## Phonon-limited resistivity at 300 K and electron–phonon coupling constant of crystals of two elements

Calculated values of the phonon-limited resistivity at 300 K and electron–phonon coupling constant for 12 crystals of two elements are summarized below. The calculations used r2SCAN as implemented in the unnamed plane-wave code. Unlike the other columns, the mean atomic mass is fixed by the formula and was not calculated.

| crystal | mean atomic mass (u) | resistivity from phonons at 300 K (μΩ cm) | electron–phonon coupling λ |
|---|---|---|---|
| Ni2Si (I4/mmm) | 48.5 | 5.32 | 0.20 |
| Nb3B2 (P4/mbm) | 60.1 | 8.93 | 0.21 |
| Al5Pd (I4/mcm) | 40.2 | 16.56 | 0.29 |
| InAg3 (I4/mmm) | 109.6 | 5.28 | 0.33 |
| AlAg (P-3m1) | 67.4 | 8.37 | 0.34 |
| In2Pd (antifluorite) | 112.0 | 5.94 | 0.35 |
| Rh7Sn (Fm-3m) | 104.9 | 9.81 | 0.38 |
| LaPt5 (P6/mmm) | 185.7 | 22.98 | 0.46 |
| LaTe (rock salt) | 133.3 | 30.30 | 0.50 |
| In2Ag (antifluorite) | 112.5 | 8.34 | 0.50 |
| LaIn3 (Cu3Au type) | 120.8 | 17.56 | 0.59 |
| Ta4Al3 (P6/mmm) | 115.0 | 52.81 | 0.84 |

In general, the electron–phonon coupling constant is larger where the mean atomic mass is higher, with some exceptions. An example that departs from the trend is LaPt5. Its mean atomic mass of 185.7 u lies above the 115.0 u of Ta4Al3, yet its electron–phonon coupling constant is smaller: 0.46 against 0.84. The electron–phonon coupling constant ranges from 0.20 for Ni2Si to 0.84 for Ta4Al3.